**Table of films with (010) faces with band gap and electron affinity**

The table lists 12 films with (010) faces. For each crystal it gives the band gap and electron affinity. All values were calculated with rev-vdW-DF2 in CP2K 2026.2. The geometry of each crystal was first relaxed with PBEsol.

| crystal | crystal structure | film | band gap (eV) | electron affinity (eV) |
|---|---|---|---|---|
| Ge5C3(010) | Cm | 5.0 Å | 0.66 | 4.2 |
| GeSnSb2Te3Se2(010) | Cm | 5.9 Å | 0.76 | 3.8 |
| GeSnTe2(010) | Cm | 6.5 Å | 0.29 | 4.2 |
| ScInN2(010) | Cm | 8.9 Å | 1.22 | 3.5 |
| Y2Si2O7(010) | P2_1/c | 5.4 Å | 3.63 | 2.9 |
| Ge4SnTe5(010) | Cm | 8.4 Å | 0.56 | 4.0 |
| AlGaIn3P5(010) | Imm2 | 8.1 Å | 1.16 | 4.3 |
| Al2Ga3Sb4As(010) | Cm | 4.3 Å | 1.21 | 3.8 |
| Ga2SeS2(010) | Cc | 6.6 Å | 1.85 | 4.1 |
| ScAlN2(010) | Cm | 15.4 Å | 1.88 | 2.3 |
| BaS2(010) | C2/c | 9.4 Å | 1.70 | 2.9 |
| PdSeS(010) | Pca2_1 | 5.9 Å | 0.85 | 4.5 |

Of all crystals here, Y2Si2O7(010) has the largest band gap. Its value is 3.63 eV. The smallest band gap is that of GeSnTe2(010), at 0.29 eV. The electron affinity mostly falls as the band gap grows. A few crystals may break this pattern. Compare AlGaIn3P5(010) with Ge4SnTe5(010). The band gap is larger for AlGaIn3P5(010), at 1.16 eV against 0.56 eV. The electron affinity of AlGaIn3P5(010), 4.3 eV, is nevertheless larger than that of Ge4SnTe5(010), 4.0 eV. Ga2SeS2(010) has a band gap of 1.85 eV, and ScAlN2(010) one of 1.88 eV. These are nearly equal. The electron affinity is 4.1 eV for Ga2SeS2(010) but 2.3 eV for ScAlN2(010).